## Bulk modulus, Young's modulus and density in crystals that contain lead

Here are 8 crystals that contain lead, each with its bulk modulus, Young's modulus and density. None of these numbers is measured. They come from rVV10 calculations that I ran in the unnamed plane-wave code.

| crystal | structure | bulk modulus (GPa) | Young's modulus (GPa) | density (g/cm³) |
|---|---|---|---|---|
| PbBi2Te2S2 | R-3m | 38 | 53 | 7.167 |
| PbBr2 | P3m1 | 19 | 20 | 5.727 |
| Sc2PbTe4 | R-3m | 33 | 44 | 5.945 |
| PbSe | C2/m | 26 | 34 | 7.313 |
| GePb3Se4 | R-3m | 27 | 34 | 6.789 |
| SnPb3Se4 | C2/m | 27 | 35 | 6.860 |
| GePbSe2 | R3m | 29 | 39 | 6.303 |
| PbSe | I4/mmm | 49 | 69 | 7.813 |

I see a general tendency for the bulk modulus to be higher when the Young's modulus is higher. It is a tendency, not a law.